Computed linear thermal expansion coefficient at 300 K, Debye temperature, Young's modulus and Grüneisen parameter of crystals that contain indium

We report linear thermal expansion coefficient at 300 K, Debye temperature, Young's modulus and Grüneisen parameter of 18 crystals that contain indium, all computed with PBEsol using VASP.

| crystal | structure | linear thermal expansion at 300 K (×10⁻⁶/K) | elastic Debye temperature (K) | Young's modulus (GPa) | Grüneisen parameter at 300 K |
|---|---|---|---|---|---|
| Li2GaInTe4 | I-4 | 9 | 164 | 29.80 | 0.59 |
| AlInAg2Te4 | I-4 | 6 | 176 | 42.78 | 0.63 |
| In2CuAgTe4 | I-4 | 7 | 179 | 46.16 | 0.75 |
| AlIn2Sb3 | P3m1 | 4 | 217 | 59.10 | 0.48 |
| Y3InAg2 | P-3m1 | 14 | 224 | 69.30 | 1.70 |
| LiIn2Pt | Heusler | 16 | 238 | 94.60 | 2.13 |
| Al3InSb4 | P-43m | 4 | 253 | 67.40 | 0.52 |
| LiIn2Ir | Heusler | 13 | 265 | 116.64 | 2.04 |
| InNi | CsCl type | 17 | 294 | 122.42 | 2.67 |
| YInCu2 | Heusler | 16 | 300 | 112.16 | 1.99 |
| Al2InAs2N | I-4m2 | 5 | 337 | 93.04 | 0.69 |
| Al2InSbP2 | I-4m2 | 4 | 338 | 89.01 | 0.52 |
| GaInF6 | R-3 | 22 | 350 | 66.71 | 0.58 |
| GaIn3N4 | P-4m2 | 4 | 412 | 161.25 | 0.79 |
| NaInO2 | R-3m | 14 | 458 | 146.16 | 1.43 |
| GaInN2 | P-4m2 | 4 | 469 | 191.93 | 0.82 |
| GaIn2N3 | P-3m1 | 14 | 500 | 243.96 | 2.68 |
| InBPN | R3m | 5 | 531 | 192.03 | 0.87 |

Among these crystals, GaIn2N3 shows the highest Young's modulus and Li2GaInTe4 the lowest, with 243.96 GPa and 29.80 GPa. Where the Young's modulus is higher, the Debye temperature is usually higher too. Compared with GaInF6, LiIn2Pt has a higher Young's modulus, 94.60 GPa against 66.71 GPa, but a lower Debye temperature, 238 K against 350 K.